**Band gap, net spin moment per atom and volume per atom calculated for crystals that contain fluorine**

The table below lists the band gap, net spin moment per atom and volume per atom of 10 crystals that contain fluorine. All values were calculated with PBE in CP2K 2026.2.

```
crystal	band gap (eV)	net moment per atom (μB)	volume per atom (Å³)
Li4MnF7 (F-43m)	0.000	0.333	12.536
GaCuF4 (R-3m)	0.000	0.020	11.595
Li4CoF7 (F-43m)	0.000	0.333	12.462
InCuF4 (R-3m)	0.000	0.030	13.075
Li4NiF7 (F-43m)	0.000	0.084	12.126
FeF2 (P4_2/mnm)	0.627	0.000	12.503
NiF2 (rutile)	1.546	0.000	11.554
RbVF3 (cubic perovskite)	1.848	0.000	15.232
Li4FeF7 (F-43m)	1.981	0.417	12.583
K6CrRhF12 (R-3m)	2.011	0.150	17.872
```

The net spin moment per atom does not follow the volume per atom in any clear way for the crystals listed here. Clearly different values of net spin moment per atom are obtained for Li4MnF7 (0.333 μB) and FeF2 (0.000 μB), even though their volume per atom is nearly the same (12.536 Å³ and 12.503 Å³). A mean net spin moment per atom of 0.292 μB is found for the 4 crystals that contain lithium, and one of 0.033 μB for all the others.